Computed elastic constant C11, transverse speed of sound and effective electron mass for a set of crystals of four elements

For each of the 8 crystals of four elements below, the elastic constant C11, transverse speed of sound and effective electron mass were calculated with SOGGA, using VASP 6.6.1.

| crystal | C11 (GPa) | transverse speed of sound (km/s) | electron mass (mₑ) |
|---|---|---|---|
| Al4SeC2S (I-4) | 169.73 | 4.4 | 0.3 |
| Hf2SiGeO8 (I-4m2) | 411.56 | 3.7 | 0.5 |
| MgZn2SeS2 (I-4m2) | 111.85 | 2.5 | 0.2 |
| Mg2GaAgSe4 (I-42m) | 68.33 | 1.9 | 0.1 |
| Zn2BeSeS2 (I-4m2) | 139.09 | 3.0 | 0.2 |
| Mg2AlCuSe4 (I-42m) | 73.40 | 2.2 | 0.1 |
| YSc2InN4 (P4/mmm) | 362.15 | 4.7 | 0.1 |
| In4SeC2S (I-4) | 118.02 | 2.5 | 0.1 |

On the whole, the elastic constant C11 tends to be higher where the transverse speed of sound is higher. Al4SeC2S does not follow this pattern: its transverse speed of sound is higher than that of Hf2SiGeO8 (4.4 km/s against 3.7 km/s), yet its elastic constant C11 is lower (169.73 GPa against 411.56 GPa).

YSc2InN4 has the highest transverse speed of sound in the table, at 4.7 km/s, while Mg2GaAgSe4 has the lowest, at 1.9 km/s. The 3 crystals that contain magnesium have a mean transverse speed of sound of 2.2 km/s. For the remainder the mean is 3.7 km/s.